**Mean nearest-neighbour distance, density and density of states near the Fermi level for a set of crystals of space group Pmm2 that contain bismuth**

The calculations used PBE in VASP and cover 8 crystals of space group Pmm2 that contain bismuth. For each, the table gives the mean nearest-neighbour distance, density and density of states near the Fermi level.

| crystal | mean nearest-neighbour distance (Å) | density (g/cm³) | DOS within 0.2 eV of the Fermi level (states/eV per atom) |
|---|---|---|---|
| ZnCu6Bi | 2.5691 | 9.389 | 0.284 |
| AlCu6Bi | 2.5724 | 8.771 | 0.299 |
| GaCu6Bi | 2.5837 | 9.315 | 0.302 |
| GaInBiP | 2.5892 | 5.946 | 0.149 |
| InCu6Bi | 2.6155 | 9.411 | 0.297 |
| Cu3Ag3SnBi | 2.7475 | 9.604 | 0.279 |
| Pt4PbBi2Sb | 2.8124 | 13.782 | 0.453 |
| KYPt2Bi2 | 2.8893 | 9.871 | 0.304 |

On the whole, the density and the mean nearest-neighbour distance rise together, with a higher density mostly matching a larger mean nearest-neighbour distance. The tendency does not hold for ZnCu6Bi and GaInBiP. Although ZnCu6Bi has a higher density, 9.389 g/cm³ compared with 5.946 g/cm³, its mean nearest-neighbour distance of 2.5691 Å is smaller than the 2.5892 Å of GaInBiP. Along AlCu6Bi 2.5724 Å, GaCu6Bi 2.5837 Å, InCu6Bi 2.6155 Å, where only one element changes down a group, each step raises the mean nearest-neighbour distance.